Here we look at 10 crystals that contain phosphorus. For each one, the table gives the shear modulus, bulk modulus and mean nearest-neighbour distance, calculated with SevenNet-l3i5 using SevenNet 0.13.0.

| crystal | structure | shear modulus (GPa) | bulk modulus (GPa) | mean nearest-neighbour distance (Å) |
|---|---|---|---|---|
| Ba3Na3Bi2P | P-6 | 14 | 28.7 | 3.32 |
| SrAlP | P4/nmm | 20 | 44.1 | 2.52 |
| AlIn4P5 | R3m | 37 | 63.4 | 2.51 |
| Al4In4Sb3AsP4 | Cm | 25 | 53.7 | 2.50 |
| Al2In2As3P | Amm2 | 29 | 58.2 | 2.50 |
| ZnSnAsP | I2_12_12_1 | 25 | 58.8 | 2.47 |
| Ru2SiP | Pmc2_1 | 62 | 120.9 | 2.35 |
| CuAgSi4P6 | Cm | 32 | 78.9 | 2.26 |
| CoAgP4 | P2_1/c | 30 | 128.0 | 2.24 |
| Y2AsPO8 | I-4m2 | 53 | 127.7 | 1.75 |

Comparing any two crystals in the table, the one with the higher bulk modulus will usually have the smaller mean nearest-neighbour distance. This is a general pattern rather than a rule without exceptions. One exception is given by AlIn4P5 and Al4In4Sb3AsP4, with values of bulk modulus of 63.4 GPa and 53.7 GPa and values of mean nearest-neighbour distance of 2.51 Å and 2.50 Å. Here the crystal with the higher bulk modulus, AlIn4P5, has the larger mean nearest-neighbour distance. Of all the crystals in the table, Ba3Na3Bi2P has the largest mean nearest-neighbour distance, at 3.32 Å, and Y2AsPO8 has the smallest mean nearest-neighbour distance, at 1.75 Å.